Table of elastic constant C44 and bulk modulus for crystals of space group Pm-3m

Listed here are 9 crystals of space group Pm-3m together with their elastic constant C44 and bulk modulus, each obtained from a PET-MAD-S 1.6 calculation in UPET.

```json
[
  {"crystal": "Ca3TeC", "C44 (GPa)": 40.05, "bulk modulus (GPa)": 52.76},
  {"crystal": "Y3ZnN", "C44 (GPa)": 51.87, "bulk modulus (GPa)": 76.90},
  {"crystal": "Y3ScP4", "C44 (GPa)": 46.59, "bulk modulus (GPa)": 82.97},
  {"crystal": "Sc3PbC", "C44 (GPa)": 63.01, "bulk modulus (GPa)": 90.60},
  {"crystal": "Hg3NF3", "C44 (GPa)": 15.40, "bulk modulus (GPa)": 94.77},
  {"crystal": "CaB6", "C44 (GPa)": 55.15, "bulk modulus (GPa)": 139.00},
  {"crystal": "Y3InN4", "C44 (GPa)": 115.14, "bulk modulus (GPa)": 158.23},
  {"crystal": "Ga3InN4", "C44 (GPa)": 185.29, "bulk modulus (GPa)": 234.82},
  {"crystal": "Hf4CN3", "C44 (GPa)": 118.32, "bulk modulus (GPa)": 247.37}
]
```

Of all entries, Ca3TeC has the lowest bulk modulus at 52.76 GPa, and Hf4CN3 the highest at 247.37 GPa. Where the elastic constant C44 is higher, the bulk modulus is mostly higher as well.

For Y3ZnN (elastic constant C44 51.87 GPa, bulk modulus 76.90 GPa) and Hg3NF3 (elastic constant C44 15.40 GPa, bulk modulus 94.77 GPa), the tendency fails: the higher elastic constant C44 belongs to Y3ZnN, yet its bulk modulus is lower. For the 5 crystals in the table that contain nitrogen, the mean bulk modulus comes to 162.42 GPa. The remaining crystals have a mean of 91.33 GPa.